**Data on crystals of space group P1: mean nearest-neighbour distance, effective electron mass and band gap**

The mean nearest-neighbour distance, effective electron mass and band gap of the 7 crystals of space group P1 in the following table are calculated values, obtained with PBE as implemented in VASP 6.6.1.

```json
[
  {"crystal": "Li2AsPSe4", "mean nearest-neighbour distance (Å)": 2.432, "electron mass (mₑ)": 0.34, "band gap (eV)": 0.648},
  {"crystal": "AlGa2In3AsP5", "mean nearest-neighbour distance (Å)": 2.443, "electron mass (mₑ)": 0.08, "band gap (eV)": 0.705},
  {"crystal": "CaZnCd2O4", "mean nearest-neighbour distance (Å)": 2.110, "electron mass (mₑ)": 0.18, "band gap (eV)": 0.745},
  {"crystal": "Sc5Ga2InN8", "mean nearest-neighbour distance (Å)": 2.049, "electron mass (mₑ)": 0.30, "band gap (eV)": 1.427},
  {"crystal": "MgZn3Si2Ge2N8", "mean nearest-neighbour distance (Å)": 1.861, "electron mass (mₑ)": 0.26, "band gap (eV)": 2.724},
  {"crystal": "ScAl5WO12", "mean nearest-neighbour distance (Å)": 1.890, "electron mass (mₑ)": 3.20, "band gap (eV)": 2.961},
  {"crystal": "Li2Al2Si3GeO12", "mean nearest-neighbour distance (Å)": 1.712, "electron mass (mₑ)": 0.52, "band gap (eV)": 4.520}
]
```

Among the entries, AlGa2In3AsP5 has the largest mean nearest-neighbour distance at 2.443 Å, while Li2Al2Si3GeO12 has the smallest, at 1.712 Å. In general, a larger mean nearest-neighbour distance goes along with a smaller band gap in this set. The tendency does not hold for every pair. AlGa2In3AsP5 has the larger mean nearest-neighbour distance (2.443 Å against 2.432 Å for Li2AsPSe4), yet its band gap of 0.705 eV is larger than that of Li2AsPSe4, at 0.648 eV.